This table contains 10 crystals that contain aluminium. Their density, band gap, effective electron mass and volume per atom were computed in VASP 6.6.1 with PBE.

| crystal | structure | density (g/cm³) | band gap (eV) | electron mass (mₑ) | volume per atom (Å³) |
|---|---|---|---|---|---|
| InAlN2 | P-6m2 | 5.44 | 0.65 | 0.128 | 13.0 |
| LuAl6GaO12 | R3 | 5.25 | 4.60 | 0.379 | 9.5 |
| BaAl4PbTe8 | P422 | 5.04 | 1.53 | 0.303 | 34.7 |
| Al3Ga2Sb5 | Cm | 4.57 | 0.58 | 0.040 | 30.2 |
| Al3InN4 | Pm | 4.41 | 2.00 | 0.243 | 11.9 |
| Sc4AlInSb6 | Cm | 4.12 | 0.89 | 0.606 | 35.3 |
| Y3Sc2Al6InN12 | P31m | 4.08 | 1.97 | 0.276 | 13.6 |
| Al4SbAs2P | P3m1 | 3.49 | 0.43 | 0.173 | 24.4 |
| AlB3N4 | R3m | 3.38 | 2.92 | 0.464 | 7.1 |
| ScAl5N6 | P31m | 3.26 | 3.88 | 1.102 | 11.2 |

Where the volume per atom is larger, the band gap is mostly smaller. This tendency is not followed by Sc4AlInSb6 and Al4SbAs2P. Although Sc4AlInSb6 has the larger volume per atom (35.3 Å³, compared with 24.4 Å³ for Al4SbAs2P), its band gap of 0.89 eV is larger than the 0.43 eV of Al4SbAs2P. For LuAl6GaO12 a band gap of 4.60 eV was obtained, the largest in the set, and for Al4SbAs2P one of 0.43 eV, the smallest.

Band gaps calculated with PBE are usually smaller than measured ones.